Table of crystals of two elements with their densities of states near the Fermi level

Below you'll find densities of states near the Fermi level for 12 crystals of two elements. These are calculated values (PBEsol, run in Quantum ESPRESSO 7.5). Mean atomic mass is just worked out from the formula, so it isn't a computed result like the other columns.

| crystal | structure | mean atomic mass (u) | DOS within 0.2 eV of the Fermi level (states/eV per atom) |
|---|---|---|---|
| NbSi2 | P6_422 | 50 | 0.390 |
| ZnAu7 | P2/m | 181 | 0.288 |
| Ti2Pd3 | Cmcm | 83 | 0.794 |
| TiB | I4_1/amd | 29 | 0.556 |
| SbTe | rock salt | 125 | 0.651 |
| NaIn | Pmmn | 69 | 0.368 |
| AlCu | Pmmn | 45 | 0.246 |
| Mg3Ir | P6_3/mmc | 66 | 0.321 |
| In4Au | Ccce | 131 | 0.373 |
| SiSn | P3m1 | 73 | 0.183 |
| Zn3N2 | I4/mmm | 45 | 0.100 |
| Co3P4 | Immm | 43 | 0.683 |

In this set, knowing the mean atomic mass doesn't tell you much about the density of states near the Fermi level. The density of states near the Fermi level ranges from 0.100 states/eV per atom for Zn3N2 up to 0.794 states/eV per atom for Ti2Pd3.